For 8 crystals of two elements I computed the minimum direct gap, density and bulk modulus with PBEsol in CP2K, and the results are collected in the table below.

| crystal | minimum direct gap (eV) | density (g/cm³) | bulk modulus (GPa) |
|---|---|---|---|
| Lu2O3 (P-3m1) | 3.8 | 10.56 | 164.1 |
| ScN (zinc blende) | 2.3 | 3.44 | 149.2 |
| Ge3N4 (I-43d) | 1.5 | 5.58 | 167.7 |
| Si5Ge (P3m1) | 1.3 | 2.84 | 86.9 |
| Si11Ge3 (R3m) | 0.9 | 2.98 | 84.8 |
| Si7Ge (P-4m2) | 0.6 | 2.71 | 88.4 |
| SiSn (P6_3/mmc) | 0.2 | 4.38 | 56.5 |
| CuBr (zinc blende) | 0.2 | 5.43 | 55.1 |

On the whole, a higher bulk modulus goes along with a larger minimum direct gap in this set. This does not hold for Ge3N4 and Lu2O3: the bulk modulus of Ge3N4 is higher (167.7 GPa compared with 164.1 GPa), but its minimum direct gap is smaller, 1.5 eV against 3.8 eV.